Calculated elastic constant C44 and transverse speed of sound for 9 elemental crystals (r2SCAN, VASP).

| crystal | C44 (GPa) | transverse speed of sound (km/s) |
|---|---|---|
| C (diamond) | 587.98 | 12.47 |
| Os (hcp) | 269.65 | 3.51 |
| Fe (fcc) | 267.55 | 4.45 |
| Ru (hcp) | 200.86 | 4.14 |
| Si (diamond) | 82.50 | 5.47 |
| Ni (hcp) | 59.00 | 3.08 |
| As (Pm-3m) | 29.15 | 2.72 |
| Te (P3_221) | 24.14 | 1.40 |
| Te (P3_121) | 24.11 | 1.39 |

Of all entries, C shows the highest elastic constant C44 (587.98 GPa) and Te (P3_121) the lowest (24.11 GPa). In crystals whose elastic constant C44 is higher, the transverse speed of sound is mostly higher. Against the trend, Os has a transverse speed of sound of 3.51 km/s, lower than the 5.47 km/s of Si, even though its elastic constant C44 of 269.65 GPa is higher than the 82.50 GPa of Si.